### Calculated density of states near the Fermi level, density, band gap and mean nearest-neighbour distance for crystals that contain caesium

The density of states near the Fermi level, density, band gap and mean nearest-neighbour distance given here for 7 crystals that contain caesium were obtained by calculation, using PBE as implemented in VASP.

| crystal | structure | DOS within 0.2 eV of the Fermi level (states/eV per atom) | density (g/cm³) | band gap (eV) | mean nearest-neighbour distance (Å) |
|---|---|---|---|---|---|
| Cs5Ag3 | P3m1 | 0.7 | 2.96 | 0.00 | 3.66 |
| Cs2MoCl6 | Fm-3m | 0.8 | 3.22 | 0.00 | 2.70 |
| Cs2MoBr3Cl3 | R3m | 0.7 | 3.68 | 0.00 | 2.77 |
| CsKFe4As4 | Cmmm | 0.8 | 5.44 | 0.00 | 2.58 |
| Cs2TiAsP | Immm | 0.5 | 2.73 | 0.00 | 2.89 |
| Cs2AlCuBr6 | P4/mmm | 0.1 | 4.34 | 0.00 | 2.80 |
| CsRb | CsCl type | 1.1 | 1.77 | 0.00 | 5.11 |

Crystals with a larger mean nearest-neighbour distance mostly have a lower density, though not in every case. Not every pair follows the trend. Cs2AlCuBr6, whose mean nearest-neighbour distance is larger than that of Cs2MoCl6 (2.80 Å versus 2.70 Å), has a density of 4.34 g/cm³, which is higher than the 3.22 g/cm³ found for Cs2MoCl6. The density ranges from 1.77 g/cm³ for CsRb to 5.44 g/cm³ for CsKFe4As4.

Band gaps calculated with PBE are usually smaller than measured ones.